This table gives maximum atomic spin moments for 12 crystals of two elements. None of these values are measured. They come from PW91 calculations carried out in SIESTA. The crystal structures had been relaxed with PBEsol before these calculations. No calculation was needed for the mean atomic mass, since it follows from the formula.

```
crystal,structure,mean atomic mass (u),max. spin moment of an atom (μB)
HfCr,WC type,115,2.34
FePd3,Cu3Au type,94,3.36
CoRh,R-3m,81,1.77
CoRh,NiAs type,81,1.86
Co3Ag,Pmmm,71,1.70
Ni2Cu3,C2/m,62,0.00
FeNi,R-3m,57,2.54
Fe3Co,P4/mmm,57,2.59
AlNi3,Cu3Au type,51,0.26
MnO2,P4_2/mnm,29,2.69
CrO2,fluorite,28,2.11
CrO2,Pbcn,28,2.04
```

We see no clear trend connecting the maximum atomic spin moment to the mean atomic mass here. The mean maximum atomic spin moment is 0.93 μB for the 3 crystals that contain nickel and 2.27 μB for all others.